## Tabulated longitudinal speed of sound, lattice parameter a and maximum zone-centre phonon frequency without LO shift of crystals with the rock-salt structure

This memo reports the longitudinal speed of sound, lattice parameter a and maximum zone-centre phonon frequency without LO shift of 13 crystals with the rock-salt structure. All values were calculated with PET-OMat-S using UPET 0.3.1.

```
crystal  longitudinal speed of sound (km/s)   a (Å)  max. phonon at Γ, no LO shift (cm⁻¹)
BaTe                                    3.2  7.0907                                    87
PbBi                                    2.5  6.5116                                    59
HgTe                                    2.9  6.1494                                    63
PbS                                     3.4  6.0034                                    42
InS                                     3.8  5.6909                                   113
YP                                      6.0  5.6721                                   220
SnP                                     4.6  5.5977                                    96
YS                                      5.2  5.5265                                   282
KF                                      4.6  5.4215                                   168
TiAs                                    5.6  5.1935                                   258
SnC                                     5.9  4.7881                                   250
HfN                                     5.6  4.5339                                   475
CuO                                     5.1  4.2443                                   302
```

- The data indicate that maximum zone-centre phonon frequency without LO shift and lattice parameter a tend to move in opposite directions. A higher maximum zone-centre phonon frequency without LO shift is mostly accompanied by a smaller lattice parameter a.
- One exception is BaTe, compared with PbS. Although the maximum zone-centre phonon frequency without LO shift of BaTe is higher (87 cm⁻¹ against 42 cm⁻¹), its lattice parameter a (7.0907 Å) is larger than that of PbS (6.0034 Å).
- At 475 cm⁻¹, the maximum zone-centre phonon frequency without LO shift of HfN is the highest in this set. That of PbS, at 42 cm⁻¹, is the lowest.